# Films with (001) faces and their mean nearest-neighbour distance, surface energy and minimum direct gap

This table lists mean nearest-neighbour distance, surface energy and minimum direct gap for 10 films with (001) faces, all calculated with r2SCAN in the unnamed code.

```
crystal      crystal structure    film  mean nearest-neighbour distance (Å)  surface energy (J/m²)  minimum direct gap (eV)
RuP4(001)                  P-1  11.6 Å                                2.216                  1.545                      0.5
Ca2VN3(001)               C2/c   5.7 Å                                1.953                  1.214                      1.9
In2WO6(001)           P4_2/mnm   4.8 Å                                1.960                  1.613                      1.6
PbSeO3(001)             P2_1/m  19.2 Å                                1.861                  0.177                      3.7
PbS(001)             rock salt  15.0 Å                                2.835                  0.250                      1.1
AlSiP3(001)               Pnma   6.1 Å                                2.267                  0.482                      1.7
LiNbO3(001)               C2/c  14.7 Å                                1.882                  2.315                      3.2
TiO2(001)                 C2/m  12.4 Å                                1.851                  0.616                      3.3
Sr3SiO(001)               Pnma   7.0 Å                                2.597                  0.603                      0.3
Ga2O3(001)                C2/m  22.6 Å                                1.851                  1.342                      1.8
```

PbSeO3(001) has the largest minimum direct gap here, 3.7 eV. At the other end is Sr3SiO(001), with 0.3 eV. Minimum direct gap and mean nearest-neighbour distance mostly pull in opposite directions in this table.

LiNbO3(001) and Ga2O3(001) don't follow the trend. The minimum direct gap of LiNbO3(001) is 3.2 eV, that of Ga2O3(001) 1.8 eV, yet LiNbO3(001) has the larger mean nearest-neighbour distance: 1.882 Å against 1.851 Å. Take the 6 crystals that contain oxygen: mean minimum direct gap 2.3 eV. The others: mean minimum direct gap 1.3 eV.